### Computed volume per atom and density for crystals of space group P3m1

For 11 crystals of space group P3m1 I computed the volume per atom and density with r2SCAN. The calculations were carried out in VASP, and the table summarizes the results.

```
crystal    volume per atom (Å³)  density (g/cm³)
LaYIn2O6                  13.59             6.76
Mo3Si5C8                  11.32             4.81
CoCuSnBi                  18.70             9.99
NbSiC2                    12.21             4.93
Sc2GaN3                   13.44             4.15
Si3Sn4Pb9                 35.55             7.08
ZrSi3O8                   19.79             2.12
Pb2SbBr                   38.49             6.64
Ta2Mo2CN3                 10.57            11.93
Ta2WMoP4                  15.11            10.52
Al5In3N8                  12.27             5.00
```

I see no systematic connection between the density and the volume per atom in these data. I obtained densities from the relation ρ = 1.6605 × m/V, where m is the mean atomic mass in u, V is the volume per atom in Å³, and ρ is in g/cm³. At 38.49 Å³, the volume per atom of Pb2SbBr is the largest in the table. The smallest volume per atom, 10.57 Å³, belongs to Ta2Mo2CN3. The 3 crystals that contain carbon have a mean volume per atom of 11.37 Å³, compared with 20.87 Å³ for the remaining ones.